# The density of states near the Fermi level, mean nearest-neighbour distance and density of crystals of the Cu3Au type

For 9 crystals of the Cu3Au type, the density of states near the Fermi level, mean nearest-neighbour distance and density were calculated with HISS in the unnamed code, and the results are collected in the following table.

```
crystal  DOS within 0.2 eV of the Fermi level (states/eV per atom)  mean nearest-neighbour distance (Å)  density (g/cm³)
CdPt3                                                         0.73                                2.819           18.283
Ti3In                                                         0.71                                2.932            6.019
Ti3Ga                                                         0.65                                2.831            5.518
AgPt3                                                         0.63                                2.793           18.669
Ti3Al                                                         0.62                                2.852            4.317
TiIr3                                                         0.41                                2.703           18.576
CoNi3                                                         0.38                                2.503            8.804
NbRh3                                                         0.32                                2.711           11.836
FeNi3                                                         0.14                                2.513            8.578
```

As a rule, though not without exceptions, the crystals with the higher densities of states near the Fermi level are also those with the larger mean nearest-neighbour distances. Comparison of CdPt3 with Ti3Al shows a departure from this pattern. The density of states near the Fermi level of CdPt3 is higher (0.73 states/eV per atom compared with 0.62 states/eV per atom), whereas its mean nearest-neighbour distance is smaller (2.819 Å compared with 2.852 Å). When one element is exchanged for its heavier homologue down the group, as in Ti3Al 2.852 Å, Ti3Ga 2.831 Å, Ti3In 2.932 Å, the mean nearest-neighbour distance does not change in a single direction.